**Crystals of space group R3m: density, volume per atom and maximum zone-centre phonon frequency without LO shift**

We ran GFN1-xTB calculations in tblite on 9 crystals of space group R3m, and what you see in the table are the resulting density, volume per atom and maximum zone-centre phonon frequency without LO shift. Keep in mind that the mean atomic mass comes from the formula, not from the calculations.

```json
[
  {"crystal": "In5SbAs4", "mean atomic mass (u)": 99.6, "density (g/cm³)": 5.6, "volume per atom (Å³)": 29.399, "max. phonon at Γ, no LO shift (cm⁻¹)": 232},
  {"crystal": "Ga2In5SbAs6", "mean atomic mass (u)": 91.8, "density (g/cm³)": 5.6, "volume per atom (Å³)": 27.284, "max. phonon at Γ, no LO shift (cm⁻¹)": 252},
  {"crystal": "In5As4P", "mean atomic mass (u)": 90.5, "density (g/cm³)": 5.4, "volume per atom (Å³)": 27.759, "max. phonon at Γ, no LO shift (cm⁻¹)": 337},
  {"crystal": "In4SbP3", "mean atomic mass (u)": 84.2, "density (g/cm³)": 5.0, "volume per atom (Å³)": 28.247, "max. phonon at Γ, no LO shift (cm⁻¹)": 337},
  {"crystal": "Ga3SbP4", "mean atomic mass (u)": 56.9, "density (g/cm³)": 4.0, "volume per atom (Å³)": 23.597, "max. phonon at Γ, no LO shift (cm⁻¹)": 341},
  {"crystal": "In5SbAsP3", "mean atomic mass (u)": 86.4, "density (g/cm³)": 5.1, "volume per atom (Å³)": 28.160, "max. phonon at Γ, no LO shift (cm⁻¹)": 341},
  {"crystal": "Al5Ga2Sb2As5", "mean atomic mass (u)": 63.7, "density (g/cm³)": 4.5, "volume per atom (Å³)": 23.606, "max. phonon at Γ, no LO shift (cm⁻¹)": 357},
  {"crystal": "Al3GaSbAs3", "mean atomic mass (u)": 62.1, "density (g/cm³)": 4.5, "volume per atom (Å³)": 23.174, "max. phonon at Γ, no LO shift (cm⁻¹)": 396},
  {"crystal": "Si6GeSn3", "mean atomic mass (u)": 59.7, "density (g/cm³)": 4.0, "volume per atom (Å³)": 24.826, "max. phonon at Γ, no LO shift (cm⁻¹)": 451}
]
```

If you sort by mean atomic mass, you'll see that the volume per atom mostly goes up along with it, so a higher mean atomic mass tends to come with a larger volume per atom. Against the trend, Ga2In5SbAs6 has a higher mean atomic mass than In4SbP3, 91.8 u against 84.2 u, and a volume per atom that is smaller, 27.284 Å³ against 28.247 Å³.

Calculations of this kind do not show whether all of these crystals can be made, and some of them exist only on paper.